For 6 crystals with the Heusler structure that contain antimony, the band gap and lattice parameter a were calculated in VASP 6.6.1 with SCAN. The results are tabulated here.

```
crystal,band gap (eV),a (Å)
Li2CuSb,0.000,6.263
InNi2Sb,0.000,6.305
Li2AgSb,0.000,6.488
NaLi2Sb,1.128,6.802
RbLi2Sb,1.510,7.402
CsLi2Sb,1.039,7.680
```

Where the band gap is larger, the lattice parameter a is usually larger too. NaLi2Sb has a larger band gap than CsLi2Sb (1.128 eV against 1.039 eV). Its lattice parameter a is nevertheless smaller: 6.802 Å against 7.680 Å.